I calculated the density and mean nearest-neighbour distance of 8 crystals of space group I4/mmm that contain rhenium with MACE-MPA-0 in MACE 0.3.16. The results are in the table. The mean atomic mass column comes from the formula, not from the calculations.

| crystal | density (g/cm³) | mean atomic mass (u) | mean nearest-neighbour distance (Å) |
|---|---|---|---|
| Pt3Re | 21.1 | 192.9 | 2.7727 |
| IrRe3 | 21.0 | 187.7 | 2.7549 |
| Re2W | 20.2 | 185.4 | 2.6899 |
| Re3Mo | 17.6 | 163.6 | 2.7938 |
| AlRe2 | 15.5 | 133.1 | 2.6458 |
| MgReBiSb | 9.9 | 135.3 | 2.9281 |
| LiReBiSb | 9.8 | 131.0 | 2.8943 |
| CaReBiSb | 9.2 | 139.3 | 2.9588 |

On the whole, the mean atomic mass is higher where the density is higher. AlRe2 and CaReBiSb go against this. The density of AlRe2 is higher (15.5 g/cm³ against 9.2 g/cm³), but its mean atomic mass is lower (133.1 u against 139.3 u). Although its atoms are heavier, CaReBiSb is less dense than AlRe2, because its volume per atom is larger: 25.0 Å³ against 14.3 Å³. Density is mean atomic mass over volume per atom, so the extra room outweighs the extra mass. The density ranges from 9.2 g/cm³ for CaReBiSb to 21.1 g/cm³ for Pt3Re. Some of these crystals exist only on paper, and calculations like these do not tell whether all of them can be made.